# Band gaps of crystals that contain lead

This table gives 15 crystals that contain lead with their band gaps, calculated in VASP with r2SCAN0. Geometries come from an earlier relaxation with PBE. The mean atomic mass is fixed by the formula and is not a result of the runs.

```
crystal	band gap (eV)	mean atomic mass (u)
HgPb3Se4 (R-3m)	1.55	142
HfSnPb2O6 (P4mm)	4.54	81
HfTiPb2O6 (R3m)	5.16	74
HfTiPb2O6 (P4mm)	4.55	74
HfTiPb2O6 (Pmm2)	4.70	74
Ca3PbO (Pm-3m)	1.16	69
TiSnPb2O6 (R3m)	5.13	68
TiSnPb2O6 (Pmm2)	4.19	68
Ti2SnPb3O9 (Pmm2)	4.13	65
ZrTiPb2O6 (Pmm2)	4.73	65
ZrTiPb2O6 (R3m)	5.22	65
La2TiPbO6 (R-3)	4.25	63
PbTiO3 (R3m)	4.61	61
Sr2TiPbO6 (Fm-3m)	4.15	53
Ca2TiPbO6 (Fm-3m)	4.48	43
```

- No clear relation between band gap and mean atomic mass shows in this table.
- The band gap of ZrTiPb2O6 (R3m), 5.22 eV, is the largest in the table. That of Ca3PbO, 1.16 eV, is the smallest.
- For the 12 crystals that contain titanium, mean band gap is 4.61 eV. For all others it is 2.42 eV.

These results do not tell whether every crystal here can be made, and some exist only on paper.